### Results for films that contain titanium: band gap, electron affinity and surface energy

This entry gives the calculated band gap, electron affinity and surface energy for 6 films that contain titanium, obtained with PBE in GPAW with local orbitals.

```
crystal      crystal structure   film  band gap (eV)  electron affinity (eV)  surface energy (J/m²)
TiSnS4(110)               Imma  7.6 Å            0.6                     5.6                  0.308
TiS2(001)                Fd-3m  4.9 Å            0.7                     5.2                  0.378
HfTiS4(010)                 Pc  6.2 Å            1.2                     5.3                  0.214
TiSiO4(100)             Pmn2_1  7.1 Å            1.4                     4.5                  1.736
TiO2(010)                 Pnma  9.4 Å            2.8                     4.5                  0.483
ZrTiO4(100)              I-4m2  7.8 Å            2.8                     4.1                  0.634
```

The table shows a tendency for the electron affinity to be smaller when the band gap is larger. One exception involves HfTiS4(010) and TiS2(001). The band gap of HfTiS4(010) (1.2 eV) exceeds that of TiS2(001) (0.7 eV), while its electron affinity (5.3 eV) is larger than that of TiS2(001) (5.2 eV). Among the crystals that contain sulfur, 3 in number, the band gap averages 0.8 eV. Among the rest it averages 2.3 eV.